# Computed mean nearest-neighbour distances for crystals of space group P-4m2

This table covers 12 crystals of space group P-4m2. Its columns give the mean nearest-neighbour distances, computed with PET-MAD-S 1.6 using UPET. The mean atomic mass is not a calculated result. It follows directly from the formula.

| crystal | mean nearest-neighbour distance (Å) | mean atomic mass (u) |
|---|---|---|
| Al2GaInP4 | 2.3953 | 45.3 |
| Cd2TeS | 2.6436 | 96.1 |
| MgZn2Te3 | 2.6865 | 89.6 |
| ScTaO4 | 2.0077 | 48.3 |
| Ba2Hf2N3Cl3 | 2.4426 | 78.0 |
| CaZnO2 | 2.0648 | 34.4 |
| Al3BSb4 | 2.5555 | 72.3 |
| MgZnTe2 | 2.6930 | 86.2 |
| HfSnO4 | 2.0346 | 60.2 |
| Zn3Sn2PbAs6 | 2.5112 | 90.9 |
| Ca2CdSe2F2 | 2.4817 | 55.5 |
| HfTi3O8 | 1.9271 | 37.5 |

MgZnTe2 has the largest mean nearest-neighbour distance here, 2.6930 Å. HfTi3O8 has the smallest, 1.9271 Å. Now compare the mean atomic mass with the mean nearest-neighbour distance. Crystals whose mean atomic mass is higher mostly have a larger mean nearest-neighbour distance too. This is a tendency, not a strict rule. Not every pair follows this. For Cd2TeS, the mean atomic mass is 96.1 u, above the 86.2 u of MgZnTe2. But the mean nearest-neighbour distance of Cd2TeS is 2.6436 Å, which is smaller than the 2.6930 Å of MgZnTe2.

These numbers do not show which crystals can actually be made. A few of them exist only on paper.